Using r2SCAN as implemented in VASP, the band gap on the k-point mesh and net spin moment per atom were calculated for 15 crystals of space group Imma. The results are shown below. The crystal structures used here had been relaxed beforehand with PBE+U. A gap below 0.1 eV counts as zero.

\begin{tabular}{lrr}
\hline
crystal & gap on the k-point mesh (eV) & net moment per atom (μB) \\
\hline
KCoCuF5 & 0.0 & 0.40 \\
La2MnSbO7 & 0.0 & 0.36 \\
CsCoCuF6 & 0.0 & 0.56 \\
VTlAg2F7 & 0.0 & 0.09 \\
RbCrAgF6 & 0.0 & 0.30 \\
MnCrGaO4 & 0.0 & 1.14 \\
LiNiSiO4 & 0.2 & 0.14 \\
AlFeNiO4 & 0.5 & 0.43 \\
K2MnFeF7 & 0.7 & 0.00 \\
VZn2O4 & 0.7 & 0.00 \\
RbCdNiF6 & 1.3 & 0.00 \\
NaCaCo2F7 & 1.6 & 0.00 \\
NaSrCo2F7 & 1.7 & 0.00 \\
KAlCoF6 & 1.8 & 0.00 \\
RbZnFeF6 & 2.1 & 0.00 \\
\hline
\end{tabular}

If we order the crystals by net spin moment per atom, the band gap on the k-point mesh mostly falls along the list. A case that runs against it is AlFeNiO4, whose net spin moment per atom of 0.43 μB exceeds the 0.09 μB of VTlAg2F7, while its band gap on the k-point mesh of 0.5 eV is larger than the value for VTlAg2F7, 0.0 eV. Averaged over the 3 crystals that contain manganese, the net spin moment per atom is 0.50 μB, against 0.16 μB for the remaining crystals.

These results do not settle whether each crystal can be made, and a few of them exist only on paper.